The table lists the minimum direct gap, formation energy and density of 13 crystals that contain potassium, as calculated with r2SCAN in VASP.

| crystal | structure | minimum direct gap (eV) | formation energy (eV/atom) | density (g/cm³) |
|---|---|---|---|---|
| KGaF4 | I-4m2 | 6.14 | -2.89 | 3.28 |
| K3TaNb2O9 | Cm | 2.79 | -2.78 | 5.31 |
| KBaI3 | Pnma | 4.56 | -2.04 | 3.71 |
| RbK2SbCl6 | Fm-3m | 3.65 | -1.65 | 2.25 |
| Rb2KTaO8 | I-42m | 3.96 | -1.59 | 4.46 |
| K3PCl6 | Fm-3m | 3.24 | -1.51 | 2.00 |
| K2PbBr6 | P4/mnc | 0.95 | -1.34 | 4.13 |
| KCdI3 | cubic perovskite | 0.67 | -1.15 | 4.21 |
| KScAg4O4 | I-4m2 | 1.46 | -1.05 | 6.22 |
| KPt2S3 | R-3m | 1.40 | -0.82 | 6.27 |
| KBiTe2 | R-3m | 1.62 | -0.73 | 5.61 |
| K4ZnAs2 | C222_1 | 1.32 | -0.58 | 2.63 |
| K3Bi | Fm-3m | 0.73 | -0.50 | 3.40 |

The minimum direct gap is largest for KGaF4 and smallest for KCdI3, with values of 6.14 eV and 0.67 eV respectively. Where the formation energy is higher, the minimum direct gap is usually smaller. One exception is given by KBiTe2 and K2PbBr6, with values of formation energy of -0.73 eV/atom and -1.34 eV/atom and values of minimum direct gap of 1.62 eV and 0.95 eV. Here the crystal with the higher formation energy, KBiTe2, has the larger minimum direct gap.